Here are distance to the site's neighbours and maximum gap near the Fermi level for 8 point defects in crystals that contain arsenic. None of these are measured. They were calculated with rVV10 in the unnamed code.

```
crystal    crystal structure                      defect  mean distance to neighbours (Å)  max. gap near the Fermi level (eV)
SbAs3Te6              P2_1/m  Pb-doped, cell of 40 atoms                           3.1677                               0.386
GeAs2Te4                R-3m  Br-doped, cell of 28 atoms                           3.1324                               0.278
Ge2As2Te5              P-3m1                    12.5% Sb                           3.0975                               0.241
As2S3                 P2_1/c                    8.33% Br                           2.9263                               0.737
AsS2                    P2_1                    6.25% Te                           2.6776                               0.931
As2Te3                   P-1   P-doped, cell of 50 atoms                           2.6348                               0.349
Sn2AsPCl2                 Pm                     12.5% S                           2.5917                               1.173
BiSbAs2O8                 Pm  Si-doped, cell of 36 atoms                           1.6498                               2.834
```

Si-doped BiSbAs2O8 has the largest maximum gap near the Fermi level, at 2.834 eV. Ge2As2Te5 with 12.5% Sb has the smallest, at 0.241 eV. Crystals with a larger distance to the site's neighbours mostly have a smaller maximum gap near the Fermi level. The tendency does not hold for Pb-doped SbAs3Te6 and Ge2As2Te5 with 12.5% Sb. The distance to the site's neighbours is 3.1677 Å for Pb-doped SbAs3Te6 and 3.0975 Å for Ge2As2Te5 with 12.5% Sb. The maximum gap near the Fermi level is 0.386 eV for Pb-doped SbAs3Te6 and 0.241 eV for Ge2As2Te5 with 12.5% Sb, so larger for Pb-doped SbAs3Te6. As2S3 with 8.33% Br versus P-doped As2Te3 is likewise an exception. Distance to the site's neighbours: 2.9263 Å for As2S3 with 8.33% Br, 2.6348 Å for P-doped As2Te3. So As2S3 with 8.33% Br has the larger distance to the site's neighbours. Maximum gap near the Fermi level: 0.737 eV for As2S3 with 8.33% Br, 0.349 eV for P-doped As2Te3. So its maximum gap near the Fermi level is larger. Group the crystals. 4 of them contain tellurium, with a mean maximum gap near the Fermi level of 0.314 eV. The others give a mean of 1.419 eV.